Listed here are the density of states near the Fermi level and defect formation energy of 14 point defects in crystals that contain nitrogen, as obtained from PBEsol calculations run in Quantum ESPRESSO.

```
crystal  crystal structure                                                                        defect  DOS within 0.4 eV of the Fermi level (states/eV per atom)  defect formation energy (eV)
Zr3TiN4              Pm-3m                                           Ti-on-Zr antisite, cell of 32 atoms                                                       0.38                           0.3
TiN                 I4/mmm           Ti vacancy, −1% biaxial strain in the (001) plane, cell of 31 atoms                                                       0.40                          −0.1
ZrTi2N3             I4/mmm                                           Ti-on-Zr antisite, cell of 30 atoms                                                       0.41                          −0.2
Nb3CN2                Immm                                    Nb vacancy (site 1 of 2), cell of 29 atoms                                                       0.37                           1.9
Nb6C5N               P-31m                               N-on-C antisite (site 3 of 3), cell of 36 atoms                                                       0.41                          −1.8
AlGaAsN               P3m1                                           As-on-Ga antisite, cell of 36 atoms                                                       0.10                           1.7
TaWN2                P-6m2  W-on-Ta antisite, −1.2% biaxial strain in the (0001) plane, cell of 36 atoms                                                       0.40                           1.9
ZrHfN2               P-6m2                                              N interstitial, cell of 37 atoms                                                       0.24                           2.9
Nb5C2N3              P-6m2                                     N vacancy (site 2 of 2), cell of 39 atoms                                                       0.43                           4.5
CrMoN2                Pmm2                                                  Cr vacancy, cell of 31 atoms                                                       0.54                           1.1
WN                wurtzite                                                   W vacancy, cell of 35 atoms                                                       0.58                           2.3
Ti3AlN4               P3m1                                                  Al vacancy, cell of 31 atoms                                                       0.43                           2.7
Na2BrN               P-6m2                     Na vacancy (next to 3 Br, 3 N and 3 Na), cell of 31 atoms                                                       0.32                           0.3
MoN               P6_3/mmc                                              N interstitial, cell of 33 atoms                                                       0.38                           3.0
```

We see no clear connection between the density of states near the Fermi level and the defect formation energy of these crystals. Of the crystals in the table, the W vacancy in WN has the highest density of states near the Fermi level (0.58 states/eV per atom) and the As-on-Ga antisite in AlGaAsN the lowest (0.10 states/eV per atom). We treat the defects as neutral, and the energies given are for exchange of atoms with the pure elements.